For 14 crystals that contain zirconium, I calculated the formation energy, density and volume per atom with r2SCAN as implemented in the unnamed plane-wave code. The results are collected in the following table.

```
crystal          structure  formation energy (eV/atom)  density (g/cm³)  volume per atom (Å³)
Lu3ZrTe4             Pm-3m                      -1.085              8.7                 26.81
Zr3Hf           Cu3Au type                       0.063              8.1                 23.06
ScZrAg6              P-6m2                      -0.054              8.8                 18.49
Zr2Ti2Al3Ga           P2/m                      -0.453              5.1                 17.58
MgZrInNi2             Cmmm                      -0.308              6.9                 16.74
ZrSi2                 Fddd                      -0.532              4.9                 16.59
Zr2S3O              Pmc2_1                      -2.122              5.1                 16.04
Zr3Mn3Ir3SiGe2        Imm2                      -0.419             11.2                 14.67
ZrTi2Pb3O9            Cmmm                      -2.565              8.1                 12.98
ZrHf3CN3              Amm2                      -1.759             11.8                 11.95
ZrTiO4                Cmmm                      -3.461              4.8                 11.62
Zr3SnO8              I-42m                      -3.224              6.3                 11.40
ZrTi3O8               P2/m                      -3.377              4.6                 11.00
Zr2NbMo3N6            P3m1                      -0.900              8.2                 10.96
```

In general, the formation energy is higher where the volume per atom is larger, though not in every case. This does not hold for Lu3ZrTe4 and MgZrInNi2. Although the volume per atom of Lu3ZrTe4 is larger (26.81 Å³ compared with 16.74 Å³), its formation energy of -1.085 eV/atom is lower than the -0.308 eV/atom of MgZrInNi2. I obtain the largest volume per atom for Lu3ZrTe4, with 26.81 Å³, and the smallest for Zr2NbMo3N6, with 10.96 Å³. The mean volume per atom is 12.61 Å³ among the 5 crystals that contain oxygen and 17.43 Å³ among the others.